Crystals of the Cu3Au type that contain iridium, calculated lattice parameter a, shear modulus and Poisson's ratio

The table below lists the lattice parameter a, shear modulus and Poisson's ratio of 8 crystals of the Cu3Au type that contain iridium, calculated with PBEsol in GPAW 26.7.0. The column for mean atomic mass came from the formula alone, not from the calculations.

```
crystal   a (Å)  mean atomic mass (u)  shear modulus (GPa)  Poisson's ratio
Co3Ir    3.5628                  92.3                  153            0.206
NiIr3    3.7632                 158.8                  172            0.282
CoIr3    3.7471                 158.9                  215            0.251
NbIr3    3.8784                 167.4                  223            0.235
InIr3    3.9333                 172.9                   97            0.345
Al3Ir    3.8481                  68.3                   66            0.325
ZrIr3    3.9292                 167.0                  168            0.263
GaIr3    3.8358                 161.6                   97            0.357
```

The Poisson's ratio and the shear modulus mostly moved in opposite directions: where the Poisson's ratio was higher, the shear modulus was usually lower. NiIr3 and Co3Ir went against the tendency. The Poisson's ratio was higher for NiIr3 (0.282) than for Co3Ir (0.206), while the shear modulus of NiIr3 (172 GPa) was higher than that of Co3Ir (153 GPa). NbIr3 came out with the highest shear modulus, 223 GPa, while Al3Ir had the lowest shear modulus, 66 GPa.